For 12 elemental crystals, the volume per atom and density were computed at the PBE level in the unnamed code and are listed here.

| crystal | volume per atom (Å³) | density (g/cm³) |
|---|---|---|
| C (hcp) | 6.8 | 2.94 |
| F (Pm-3m) | 10.6 | 2.99 |
| Zn (P6_222) | 15.9 | 6.83 |
| Pd (I4_1/amd) | 16.9 | 10.46 |
| Ge (Ia-3) | 22.0 | 5.49 |
| Zr (I4/mmm) | 22.9 | 6.62 |
| Cd (Pm-3m) | 26.9 | 6.94 |
| In (P-3m1) | 27.6 | 6.92 |
| Sb (Cmce) | 32.6 | 6.19 |
| Sb (P-1) | 34.9 | 5.79 |
| Ba (P-6m2) | 75.7 | 3.01 |
| K (Pm-3m) | 80.1 | 0.81 |

Across the table, the density gave no clear indication of the volume per atom. We obtained density as mean atomic mass over volume per atom, taking u and Å³ and multiplying by 1.6605 to get g/cm³. The volume per atom was largest for K (80.1 Å³) and smallest for C (6.8 Å³). With almost equal densities (2.99 g/cm³ and 3.01 g/cm³), F and Ba still came out with clearly different volumes per atom, 10.6 Å³ and 75.7 Å³.